Crystals of space group Imm2: density of states near the Fermi level, density, volume per atom and Fermi velocity

We look at 6 crystals of space group Imm2. Their density of states near the Fermi level, density, volume per atom and Fermi velocity were calculated with optB88-vdW. The code was SIESTA 5.4.2.

```
crystal	DOS within 0.2 eV of the Fermi level (states/eV per atom)	density (g/cm³)	volume per atom (Å³)	mean Fermi velocity (×10⁵ m/s)
ZrMoP2	0.31	6.2	16.704	2.49
CoNiCu	1.23	9.0	11.161	2.25
Ag3Sn	0.30	9.3	19.710	10.14
TiTaN2	0.68	10.2	10.429	2.43
TaCrN2	0.58	11.2	9.690	2.61
TaMoN2	0.36	11.9	10.634	4.80
```

Compare density of states near the Fermi level and Fermi velocity. In most cases, the crystal with the higher density of states near the Fermi level has the lower Fermi velocity. Compare TaCrN2 with ZrMoP2. TaCrN2 has the higher density of states near the Fermi level: 0.58 states/eV per atom against 0.31 states/eV per atom. Its Fermi velocity is higher, though: 2.61 ×10⁵ m/s against 2.49 ×10⁵ m/s. CoNiCu has the highest density of states near the Fermi level, at 1.23 states/eV per atom. Ag3Sn has the lowest, at 0.30 states/eV per atom.